**Table of formation energy and lattice parameter c for crystals of space group P3m1 that contain iodine**

The values in this table are calculated formation energy and lattice parameter c for 7 crystals of space group P3m1 that contain iodine, obtained with PBEsol as implemented in Quantum ESPRESSO 7.5.

```
crystal  formation energy (eV/atom)   c (Å)
Ag2ICl                      -0.3634  7.0599
Ca2BiI                      -1.2129  8.0580
Mg2AsI                      -0.8199  7.1851
Ni2PI                       -0.0641  6.4268
Cd2PI                       -0.2536  7.5776
Ca2SbI                      -1.3121  8.0324
Zn2PI                       -0.3260  7.1117
```

Where the formation energy is higher, the lattice parameter c is mostly smaller. Cd2PI and Ag2ICl go against this tendency. The formation energy of Cd2PI is higher (-0.2536 eV/atom against -0.3634 eV/atom), yet its lattice parameter c is larger: 7.5776 Å against 7.0599 Å. Ni2PI has the highest formation energy, -0.0641 eV/atom, while Ca2SbI has the lowest, -1.3121 eV/atom.